### Density of states near the Fermi level and mean nearest-neighbour distance of single layers

GPAW 26.7.0 calculations with PBE+D3(BJ) provided the density of states near the Fermi level and mean nearest-neighbour distance of the 9 single layers in the table.

```
crystal     DOS within 0.2 eV of the Fermi level (states/eV per atom)  mean nearest-neighbour distance (Å)
TiTe2                                                            0.49                                2.757
HfSnTeSe3                                                        0.19                                2.719
Hf3Te3Se2S                                                       0.22                                2.694
Mo4Te7S                                                          0.32                                2.665
ZrHf2TaSe8                                                       0.31                                2.640
Hf2VSe6                                                          0.50                                2.593
CuTe                                                             0.32                                2.589
ZrMoS4                                                           0.58                                2.450
VPBr                                                             0.85                                2.433
```

- The density of states near the Fermi level is highest for VPBr, at 0.85 states/eV per atom, and lowest for HfSnTeSe3, at 0.19 states/eV per atom.
- The density of states near the Fermi level tends to fall as the mean nearest-neighbour distance rises across the table.
- Although TiTe2 has a larger mean nearest-neighbour distance than ZrHf2TaSe8 (2.757 Å and 2.640 Å), its density of states near the Fermi level of 0.49 states/eV per atom is higher than the 0.31 states/eV per atom of ZrHf2TaSe8.